The effective electron mass and band gap of crystals that contain magnesium from calculation

Collected below are the effective electron mass and band gap of 11 crystals that contain magnesium, obtained from mBJ calculations carried out with VASP. Before these calculations, all structures were relaxed with LDA. The mean atomic mass is not a calculated result. It follows directly from the chemical formula.

```
crystal        structure  mean atomic mass (u)  electron mass (mₑ)  band gap (eV)
CaMgSi2O6           C2/c                  21.7                0.52          7.545
Ca2MgCdSi4O12         C2                  26.1                0.50          6.458
MgZn2S3             Imm2                  41.9                0.30          4.261
MgZn4S5              R3m                  44.6                0.28          3.954
Mg2Zn3O5              Cm                  32.5                0.39          3.405
MgZn2O3             Imm2                  33.8                0.38          3.311
MgZn2Se3            Imm2                  65.3                0.22          3.286
Mg3Te2Se            P3m1                  67.8                0.28          3.133
MgZn2Te3            Imm2                  89.6                0.20          2.877
MgZn2CdO4          P-4m2                  41.4                0.40          2.379
Mg3Cd5O8              Pm                  47.7                0.40          1.932
```

Where the effective electron mass is larger, the mean atomic mass is usually lower. A comparison of Mg3Cd5O8 with MgZn2O3 runs the other way. With 0.40 mₑ against 0.38 mₑ, the effective electron mass of Mg3Cd5O8 is larger, while its mean atomic mass, 47.7 u against 33.8 u, is higher. Averaged over the 6 crystals that contain oxygen, the effective electron mass is 0.43 mₑ, whereas the others average 0.26 mₑ.